### Computed mean nearest-neighbour distance, formation energy and Fermi velocity for crystals that contain copper

The table lists the mean nearest-neighbour distance, formation energy and Fermi velocity of 18 crystals that contain copper, calculated with LDA in GPAW 26.7.0.

| crystal | structure | mean nearest-neighbour distance (Å) | formation energy (eV/atom) | mean Fermi velocity (×10⁵ m/s) |
|---|---|---|---|---|
| TiCu | P4/mmm | 2.6137 | -0.08 | 4.3 |
| AlCu3 | P4/mmm | 2.5257 | -0.20 | 10.2 |
| Cu2AsBr | R3m | 2.3022 | -0.05 | 5.1 |
| Cu3Ag | Cmmm | 2.5860 | 0.10 | 10.0 |
| Cu2AgSn | P-6m2 | 2.6356 | 0.24 | 8.7 |
| AlCuPt | half-Heusler | 2.4427 | -0.27 | 9.3 |
| Cu2IN | I-4m2 | 2.0094 | 0.19 | 3.5 |
| NbAlCuPt | F-43m | 2.6576 | -0.43 | 4.2 |
| AlCu3 | I4/mmm | 2.5209 | -0.21 | 9.7 |
| Cu2NCl | C2 | 2.0054 | 0.16 | 3.7 |
| AlNiCu | half-Heusler | 2.3534 | 0.02 | 7.4 |
| Cu2Au | CdI2 type | 2.5206 | 0.07 | 10.7 |
| CuHgO2 | P3m1 | 1.9673 | -0.44 | 2.0 |
| Cu3Pt | Cu3Au type | 2.5673 | -0.13 | 5.7 |
| CuS | rock salt | 2.3828 | -0.24 | 8.1 |
| TiCu3 | Fm-3m | 2.4978 | -0.09 | 3.4 |
| Cu3Pt | I4/mmm | 2.5535 | -0.11 | 7.5 |
| TiAlCuW | F-43m | 2.6321 | 0.09 | 2.3 |

The Fermi velocity and the mean nearest-neighbour distance show no clear relation in this table. Cu2Au has the highest Fermi velocity in the table, at 10.7 ×10⁵ m/s, and CuHgO2 the lowest, at 2.0 ×10⁵ m/s.